Mean nearest-neighbour distance and density for a set of crystals of space group P4mm that contain silicon

For 15 crystals of space group P4mm that contain silicon I calculated the mean nearest-neighbour distance and density with PBE, running the calculations in VASP. The table lists the results. Note on the mean atomic mass: it is derived from the formula, not from the calculations.

```
crystal       mean nearest-neighbour distance (Å)  mean atomic mass (u)  density (g/cm³)
Hf2MoSiN4                                    2.10                    67            10.16
CoNi2RuSi8                                   2.34                    42             5.10
CoNi2IrSi8                                   2.35                    49             5.96
CoNiRu2Si8                                   2.37                    45             5.35
CoPtRu2Si8                                   2.40                    57             6.36
CeYCu4Si2Ge2                                 2.54                    68             6.79
ScZrCu2Si4                                   2.55                    47             4.97
SrZrPd4Si4                                   2.56                    72             6.79
MgSc2Si2                                     2.61                    34             2.17
CaSc2Si2                                     2.70                    37             2.07
SrSc2Si2                                     2.75                    47             2.44
Na2Al2SiAs                                   2.75                    34             2.58
BaSc2Si2                                     2.79                    57             2.79
Na2Al2SiSn                                   2.84                    41             2.93
SrY2Si2                                      2.87                    64             2.90
```

Most crystals with a higher mean atomic mass also come out with a higher density. This does not hold for BaSc2Si2 and CoNiRu2Si8: BaSc2Si2 has the higher mean atomic mass of the two, 57 u against 45 u, and still the lower density, 2.79 g/cm³ against 5.35 g/cm³. The larger volume per atom of BaSc2Si2 explains why it is less dense than CoNiRu2Si8 despite its heavier atoms. It is 33.736 Å³, while that of CoNiRu2Si8 is 14.091 Å³. Because density is mean atomic mass divided by volume per atom, this is the whole reason. The density ranges from 2.07 g/cm³ for CaSc2Si2 up to 10.16 g/cm³ for Hf2MoSiN4. Of the crystals in the table, 5 contain scandium. Their mean density is 2.89 g/cm³, while the others average 5.49 g/cm³. Hf2MoSiN4 and CeYCu4Si2Ge2 show how far apart the density can be at nearly equal mean atomic mass: 67 u and 68 u for the mean atomic mass, 10.16 g/cm³ and 6.79 g/cm³ for the density.

Calculations of this kind do not show whether all of these crystals can be made, and some of them exist only on paper.